Here are 11 crystals of space group I4_1/a together with their elastic constant C13 and lattice parameter c. These values are calculated, not measured: the method is PBEsol, and the program is VASP.

```
crystal  C13 (GPa)    c (Å)
AgReO4       45.51  11.3211
CaTeO4       43.50  11.2945
ZrGeO4      136.81  10.5353
Li4PH        19.01  12.0647
AgIO4        46.75  11.6402
Li4AsH       18.13  12.4950
BiVO4       100.75  11.5694
ZrHfO4       67.91  10.3072
BaTeO4       41.24  12.4197
YAsO4        98.38  11.1390
NaReO4       21.82  11.5477
```

As a rule, a larger lattice parameter c tends to come with a lower elastic constant C13 in this table, though not in every case. An exception appears with BiVO4 and CaTeO4. Although BiVO4 has the larger lattice parameter c (11.5694 Å against 11.2945 Å), its elastic constant C13 of 100.75 GPa is higher than the 43.50 GPa of CaTeO4. A useful pair to look at is AgIO4 and BiVO4. With a lattice parameter c of 11.6402 Å and 11.5694 Å they are close, yet the elastic constant C13 is 46.75 GPa for AgIO4 and 100.75 GPa for BiVO4.